### Density, lattice parameter a and band gap for a set of crystals of space group P-3m1 that contain lead

For 7 crystals of space group P-3m1 that contain lead, the density, lattice parameter a and band gap were calculated with r2SCAN+rVV10 in VASP and collected in the table below. Mean atomic masses were taken from the formulas, not from the calculations.

```
crystal,density (g/cm³),mean atomic mass (u),a (Å),band gap (eV)
Pb2Bi2Se5,7.820,136.36,4.2231,0.7
MgPb2SeS2,6.670,96.97,4.0466,0.5
GePbC,8.016,97.28,3.8193,0.0
Ga2Pb2Te5,7.295,132.43,4.2120,0.0
PtPb2,12.942,203.16,3.8650,0.0
Pb3Te2Se,8.152,159.30,4.5126,0.9
In2Pb2Se5,7.102,115.43,4.0996,0.3
```

Although Pb2Bi2Se5 and Ga2Pb2Te5 were close in lattice parameter a, at 4.2231 Å and 4.2120 Å, their band gaps of 0.7 eV and 0.0 eV were clearly apart. Where the lattice parameter a was larger, the band gap was mostly larger too. An example that did not follow was Ga2Pb2Te5 against MgPb2SeS2. The lattice parameter a was 4.2120 Å for Ga2Pb2Te5 and 4.0466 Å for MgPb2SeS2, yet the band gap of Ga2Pb2Te5 (0.0 eV) was smaller than that of MgPb2SeS2 (0.5 eV). The mean band gap was 0.6 eV for the 4 crystals that contain selenium and 0.0 eV for the rest.